# Calculated outward shift of the neighbours and maximum shift of a host atom of point defects in crystals that contain silicon

The table below gives the outward shift of the neighbours and maximum shift of a host atom of 8 point defects in crystals that contain silicon. All values were obtained from Tersoff calculations carried out in LAMMPS.

| crystal | crystal structure | defect | mean outward shift of neighbours (Å) | max. shift of a host atom (Å) |
|---|---|---|---|---|
| Si7Ge3 | Cm | Ge-on-Si antisite (site 4 of 7), cell of 30 atoms | 0.03 | 0.0 |
| Si3Ge | Pmm2 | Si-on-Ge antisite, +1% biaxial strain in the (100) plane, cell of 32 atoms | -0.03 | 0.0 |
| Si2Ge | C2/m | Si-on-Ge antisite, cell of 36 atoms | -0.03 | 0.0 |
| SiGe4 | R-3m | Si-on-Ge antisite (site 4 of 4), cell of 30 atoms | -0.03 | 0.0 |
| SiC | Cmc2_1 | Si vacancy (site 1 of 2), +2% biaxial strain in the (11-20) plane, cell of 31 atoms | 0.07 | 0.1 |
| SiGe3 | C2/m | Ge vacancy (site 2 of 6), cell of 31 atoms | 0.09 | 0.1 |
| SiGe | Pm | Ge vacancy (site 1 of 8), cell of 31 atoms | 0.12 | 0.2 |
| Si5Ge3 | Amm2 | Si vacancy (site 3 of 4), +1% biaxial strain in the (100) plane, cell of 31 atoms | 0.19 | 0.3 |

In general, the maximum shift of a host atom tends to be larger where the outward shift of the neighbours is larger.